The calculations used SevenNet-l3i5 in SevenNet 0.13.0 and cover 11 point defects in crystals that contain tantalum. For each, the table gives the defect formation energy and maximum shift of a host atom.

```
crystal,crystal structure,defect,defect formation energy (eV),max. shift of a host atom (Å)
TaNbO5,Amm2,"Nb interstitial, +1% biaxial strain in the (001) plane, cell of 29 atoms",1.5,0.74
TaWSe4,–,"Se vacancy (next to 1 Ta and 2 W), sheet, cell of 35 atoms",2.0,0.11
Ta3Nb2CN4,P3m1,"N vacancy (site 4 of 4), cell of 39 atoms",3.3,0.05
YTaO4,P2/c,"Ta-on-Y antisite, cell of 24 atoms",5.4,0.36
TaFeSb,half-Heusler,"Fe-on-Sb antisite, cell of 24 atoms",2.4,0.09
TaW,CsCl type,"Ta-on-W antisite, cell of 32 atoms",-0.1,0.02
TiTaPb2O6,P4/mmm,"Ti interstitial, cell of 31 atoms",1.6,0.66
TaCu,R-3m,"H interstitial, cell of 33 atoms",-0.4,0.18
TaRuSb,half-Heusler,"Ta-on-Sb antisite, cell of 24 atoms",1.6,0.06
TaNbRu6,C2/m,"Ta vacancy, cell of 31 atoms",3.2,0.20
TaNb5N6,Pmm2,"Nb vacancy (site 1 of 3), cell of 23 atoms",3.4,0.12
```

- The maximum shift of a host atom does not follow the defect formation energy in any clear way here.
- Across the table, the maximum shift of a host atom spans from 0.02 Å for the Ta-on-W antisite in TaW up to 0.74 Å for the Nb interstitial in TaNbO5.
- The mean maximum shift of a host atom is 0.59 Å among the 3 crystals that contain oxygen and 0.10 Å among the others.

Only neutral defects are treated. The energies assume that atoms are exchanged with the pure elements.